The table lists the density of states near the Fermi level, density and volume per atom of 7 crystals of space group Pm that contain germanium, calculated with PBE in GPAW. The mean atomic mass given in the table derives from the formula alone. As a rule, PBE slightly overestimates volumes and therefore slightly underestimates densities. Calculations of this kind do not establish whether all of these crystals can be synthesized, and some of them exist only hypothetically.

```
crystal,DOS within 0.2 eV of the Fermi level (states/eV per atom),density (g/cm³),mean atomic mass (u),volume per atom (Å³)
GeC,0.232,5.6,42.32,12.62
Ni3RuSi2Ge2,0.256,7.4,59.82,13.37
Ir4Si3Ge,0.479,13.0,115.72,14.81
Ni2PdSi4Ge,0.366,5.6,51.10,15.13
Pd2Pt2Si3Ge,0.289,10.1,94.99,15.66
Si5Ge2C,0.121,3.3,37.21,18.53
Ge3Sn4C,0.220,5.6,88.09,26.34
```

In general, the density is higher where the mean atomic mass is higher. Although Ge3Sn4C has a higher mean atomic mass than Ni3RuSi2Ge2 (88.09 u and 59.82 u), its density of 5.6 g/cm³ is lower than the 7.4 g/cm³ of Ni3RuSi2Ge2.

The lower density of Ge3Sn4C relative to Ni3RuSi2Ge2, despite its heavier atoms, follows from its volume per atom: 26.34 Å³ for Ge3Sn4C compared with 13.37 Å³ for Ni3RuSi2Ge2. For the 3 crystals that contain carbon, the density averages 4.8 g/cm³. The remaining crystals average 9.0 g/cm³.